**Outward shift of the neighbours, defect formation energy and maximum shift of a host atom in a set of copper vacancies**

Here are 7 copper vacancies. The columns show outward shift of the neighbours, defect formation energy and maximum shift of a host atom. These are calculated values. The method is PET-OMAD-S, and the program is UPET.

\begin{tabular}{lrrrrr}
\hline
crystal & crystal structure & defect & mean outward shift of neighbours (Å) & defect formation energy (eV) & max. shift of a host atom (Å) \\
\hline
CuGeAs & half-Heusler & Cu vacancy, cell of 23 atoms & -0.15 & 0.062 & 0.2 \\
KCu4Se3 & P4/mmm & Cu vacancy, cell of 31 atoms & -0.06 & 0.106 & 0.2 \\
Al2CuIr & Pmmm & Cu vacancy, −3\% biaxial strain in the (100) plane, cell of 31 atoms & -0.03 & 0.393 & 0.1 \\
CuS2 & Pa-3 & Cu vacancy, cell of 23 atoms & 0.05 & 0.510 & 0.1 \\
Mg3Cu5 & C222 & Cu vacancy (site 2 of 4), cell of 31 atoms & -0.01 & 0.647 & 0.3 \\
ZnNiCu2 & P4/mmm & Cu vacancy, −1.6\% biaxial strain in the (001) plane, cell of 31 atoms & -0.03 & 1.166 & 0.1 \\
CuO & P4\_2/mmc & Cu vacancy, cell of 31 atoms & 0.19 & 1.399 & 0.2 \\
\hline
\end{tabular}

A larger outward shift of the neighbours mostly goes with a higher defect formation energy. The link is not strict. The Cu vacancy in CuS2 and the Cu vacancy in ZnNiCu2 break this trend. The Cu vacancy in CuS2 has the larger outward shift of the neighbours of the two, 0.05 Å against -0.03 Å. Yet its defect formation energy is lower: 0.510 eV against 1.166 eV. The Cu vacancy in CuO has the largest outward shift of the neighbours in the table, at 0.19 Å. The Cu vacancy in CuGeAs has the smallest, at -0.15 Å.